Calculation results for crystals that contain selenium, band gaps

This table holds calculated band gaps for 6 crystals that contain selenium. The method was HSE03, run in VASP 6.6.1. Relaxation of the structures was done first, with PBE. The mean atomic mass comes from the formula alone. No calculation is needed for it.

```
crystal   structure  mean atomic mass (u)  band gap (eV)
Zn2SeS         P3m1                  60.4            2.3
Cd2SeS         P3m1                  84.0            1.4
CdPbSe2        P3m1                 119.4            1.4
Pb3TeSe2       Immm                 151.2            0.7
TlBiSe2        R-3m                 142.8            0.5
Hg2SeS         P3m1                 128.1            0.0
```

Crystals with a larger band gap mostly have a lower mean atomic mass. Pb3TeSe2 and Hg2SeS break the tendency. With 0.7 eV, the band gap of Pb3TeSe2 is larger than the 0.0 eV of Hg2SeS. Its mean atomic mass, 151.2 u, is higher than the 128.1 u of Hg2SeS.

In the series Zn2SeS 2.3 eV, Cd2SeS 1.4 eV, Hg2SeS 0.0 eV, one element changes, going down a group. The band gap falls at each step. In band gap, Zn2SeS leads the table with 2.3 eV. Hg2SeS comes last with 0.0 eV.